Results for crystals that contain hafnium: Debye temperature, shear modulus and longitudinal speed of sound

This page collects calculated Debye temperature, shear modulus and longitudinal speed of sound for 13 crystals that contain hafnium. The calculations used SevenNet-0+D3(BJ) as implemented in SevenNet.

| crystal | elastic Debye temperature (K) | shear modulus (GPa) | longitudinal speed of sound (km/s) |
|---|---|---|---|
| HfNbO4 (C2/m) | 343 | 40 | 5.875 |
| Hf2SiSnO8 (I-4m2) | 438 | 65 | 6.278 |
| BaSrHf2O6 (Cmmm) | 483 | 99 | 6.158 |
| HfTi2SiO8 (Immm) | 634 | 99 | 7.807 |
| ZrHfGe2O8 (C222) | 419 | 50 | 6.343 |
| HfCdO3 (R3c) | 402 | 70 | 5.491 |
| SrCaHf2O6 (P4/mmm) | 493 | 89 | 6.421 |
| HfGeO4 (C2/m) | 324 | 34 | 5.321 |
| Hf2SiSnO8 (Imm2) | 510 | 91 | 6.570 |
| MgHf2O5 (Cmcm) | 403 | 59 | 5.567 |
| KLaHf2O6 (Pmm2) | 454 | 82 | 5.877 |
| HfSnPb2O6 (C2/m) | 370 | 69 | 5.101 |
| ZrHfGe2O8 (I-4m2) | 523 | 81 | 6.966 |

Sorting by shear modulus roughly sorts by Debye temperature too: a higher shear modulus mostly goes with a higher Debye temperature. An exception appears with BaSrHf2O6, whose shear modulus of 99 GPa exceeds that of ZrHfGe2O8 (I-4m2) (81 GPa). Its Debye temperature, 483 K, is nevertheless lower than that of ZrHfGe2O8 (I-4m2), 523 K. Among the 3 crystals that contain germanium, the shear modulus averages 55 GPa. The other crystals average 76 GPa.